The table lists the lattice parameter a, minimum optical phonon frequency, density and shear modulus of 6 crystals of space group Pmmm that contain tungsten, calculated with SevenNet-l3i5 in SevenNet 0.13.0.

| crystal | a (Å) | min. optical phonon at Γ (cm⁻¹) | density (g/cm³) | shear modulus (GPa) |
|---|---|---|---|---|
| CoNiIrW | 3.5807 | 79.15 | 15.8 | 97.5 |
| TaW3Si8 | 3.2230 | 103.61 | 9.5 | 96.8 |
| Ir2RuWO8 | 3.2035 | 72.11 | 9.8 | 80.8 |
| ZrTi2WO8 | 3.1616 | −257.16 | 5.8 | 77.7 |
| HfTi2WO8 | 3.1473 | −235.97 | 6.9 | 82.0 |
| HfRu2W | 3.1092 | −96.48 | 14.3 | 21.1 |

The minimum optical phonon frequency and the lattice parameter a broadly increase together across the table. Compare HfRu2W and ZrTi2WO8. The minimum optical phonon frequency is higher for HfRu2W (−96.48 cm⁻¹) than for ZrTi2WO8 (−257.16 cm⁻¹), while the lattice parameter a is smaller for HfRu2W (3.1092 Å) than for ZrTi2WO8 (3.1616 Å). The 3 crystals that contain oxygen have a mean minimum optical phonon frequency of −140.34 cm⁻¹, against 28.76 cm⁻¹ for the others.

In the table below, a negative frequency stands for an imaginary one. Any such mode shows that the structure, as given, is not stable.